### Band gaps of crystals of space group P3m1

The following table contains band gaps for 8 crystals of space group P3m1. The values were calculated with VASP at the mTASK level. The crystal structures were relaxed beforehand with r2SCAN. Unlike the other values, the mean atomic mass follows from the chemical formula.

```
crystal     band gap (eV)  mean atomic mass (u)
Zn5CdSe2S4          3.183                    60
Al6SbAs4P           1.756                    51
Ga6SbAs4P           0.449                    73
ZnCd2Se3            2.245                    88
ZnCd2Te3            1.994                   112
ZnCd2S3             3.052                    64
AlGa2As2P           2.168                    58
B3SbAsP             0.754                    43
```

The mean atomic mass and the band gap do not appear to be related in any clear way here.